# Maximum zone-centre phonon frequency without LO shift, minimum optical phonon frequency and mean nearest-neighbour distance for a set of crystals of space group I-4

Listed are 15 crystals of space group I-4 and their maximum zone-centre phonon frequency without LO shift, minimum optical phonon frequency and mean nearest-neighbour distance. The calculations used PET-OMAD-S and were carried out in UPET. The mean atomic mass is not a calculated result. It follows from the chemical formula.

```
crystal     max. phonon at Γ, no LO shift (cm⁻¹)  mean atomic mass (u)  min. optical phonon at Γ (cm⁻¹)  mean nearest-neighbour distance (Å)
Li2SnPbTe4                                   335                106.27                            20.90                               2.7906
AlHgBiTe4                                    303                135.28                            28.84                               2.7316
HfHg2Se4                                     228                127.94                            28.88                               2.5610
Ca2TiGeAs4                                   324                 62.54                            58.51                               2.5600
LiIn2CuSe4                                   363                 77.00                            56.85                               2.4626
AlIn4P5                                      402                 64.11                            73.28                               2.4555
Li2AlGaSe4                                   359                 53.31                            69.25                               2.4308
ZnGa2Se4                                     253                 74.39                            77.34                               2.4269
CaMgW2Se8                                    309                 88.65                            16.65                               2.4211
Cu2ZnSnS4                                    334                 54.93                            72.96                               2.2999
Cu2GeSnP4                                    349                 55.29                            84.94                               2.2875
BPSe4                                        604                 59.61                            69.04                               2.0846
VBi2SbO8                                     757                 59.89                            61.99                               1.9131
BaCdWMoO8                                    879                 54.79                            47.39                               1.9126
ScPO4                                       1064                 23.32                            38.43                               1.6083
```

There is a broad trend in the table. A larger mean nearest-neighbour distance tends to go with a higher mean atomic mass, though not in every case. Not every crystal fits. Li2AlGaSe4 has the larger mean nearest-neighbour distance (2.4308 Å, against 1.9131 Å for VBi2SbO8) but the lower mean atomic mass (53.31 u, against 59.89 u). Ca2TiGeAs4 and CaMgW2Se8 form a further exception. For Ca2TiGeAs4 the mean nearest-neighbour distance is 2.5600 Å and for CaMgW2Se8 it is 2.4211 Å, so Ca2TiGeAs4 has the larger mean nearest-neighbour distance. Even so, the mean atomic mass of Ca2TiGeAs4, 62.54 u, is lower than that of CaMgW2Se8, 88.65 u. The mean nearest-neighbour distance of HfHg2Se4 is 2.5610 Å, close to the 2.5600 Å of Ca2TiGeAs4. The mean atomic mass, however, is 127.94 u for HfHg2Se4 and 62.54 u for Ca2TiGeAs4.